The table lists the work function, density of states near the Fermi level and maximum atomic spin moment of 6 films that contain iron. All values were calculated with RPBE in VASP. A separate relaxation with PBE gave the crystal structures used here.

```
crystal         crystal structure                     film  work function (eV)  DOS within 0.2 eV of the Fermi level (states/eV per atom)  max. spin moment of an atom (μB)
Fe2Au3(001)                     –  10 Å, Fe at the surface                4.04                                                       1.12                               3.1
Nb5Mn3Fe2(010)                  –  11 Å, Fe at the surface                4.10                                                       1.02                               2.0
MnFeTe2(11-20)              P-3m1                    8.3 Å                4.57                                                       1.00                               3.8
GaFe3(111)                      –   8 Å, Fe at the surface                4.61                                                       0.89                               2.6
FeSi2(111)               fluorite                    6.2 Å                4.99                                                       0.78                               0.0
Ga2Fe3Pt3(111)                  –   8 Å, Pt at the surface                4.66                                                       0.68                               2.6
```

Of all crystals here, FeSi2(111) has the largest work function, with 4.99 eV. At the other end is Fe2Au3(001), with 4.04 eV. The work function tends to fall as the density of states near the Fermi level rises. When the density of states near the Fermi level is higher, the work function is mostly smaller. FeSi2(111) and Ga2Fe3Pt3(111) go against this trend. FeSi2(111) has the higher density of states near the Fermi level of the two, 0.78 states/eV per atom against 0.68 states/eV per atom. Yet its work function is larger: 4.99 eV against 4.66 eV.